This report covers 8 films that contain selenium. Their electron affinity, ionisation energy and band gap were obtained from PBEsol+D3(BJ) calculations carried out in VASP 6.6.1 and are given in the following table. All calculations start from structures that had previously been relaxed with PBE.

\begin{tabular}{lrrrrr}
\hline
crystal & crystal structure & film & electron affinity (eV) & ionisation energy (eV) & band gap (eV) \\
\hline
Ca2TeSe(11-20) & R-3m & 8.7 Å & 2.723 & 4.5 & 1.8 \\
Mg6Te2SeS3(10-10) & P31m & 19.2 Å & 3.645 & 5.9 & 2.2 \\
Ga2SeS2(100) & Imm2 & 3.7 Å & 3.665 & 6.1 & 2.4 \\
MgZnSe2(11-20) & P3m1 & 8.3 Å & 3.775 & 6.1 & 2.3 \\
Cd2SeS(11-20) & P3m1 & 4.3 Å & 3.829 & 6.1 & 2.2 \\
Zn2SeS(10-10) & P6\_3mc & 10.3 Å & 4.091 & 5.6 & 1.5 \\
MgHg2Te2Se(100) & I-4m2 & 9.2 Å & 4.526 & 5.4 & 0.8 \\
Hg5Te3Se2(11-20) & R3m & 9.2 Å & 4.537 & 5.2 & 0.6 \\
\hline
\end{tabular}

Among all entries, the electron affinity is largest for Hg5Te3Se2(11-20), with 4.537 eV, and smallest for Ca2TeSe(11-20), with 2.723 eV. Crystals with a larger electron affinity tend to have a smaller band gap, although the relation is not strict. One departure from the trend concerns MgZnSe2(11-20) and Ca2TeSe(11-20). With an electron affinity of 3.775 eV, MgZnSe2(11-20) lies above Ca2TeSe(11-20) at 2.723 eV, but its band gap, 2.3 eV, is larger than that of Ca2TeSe(11-20), 1.8 eV.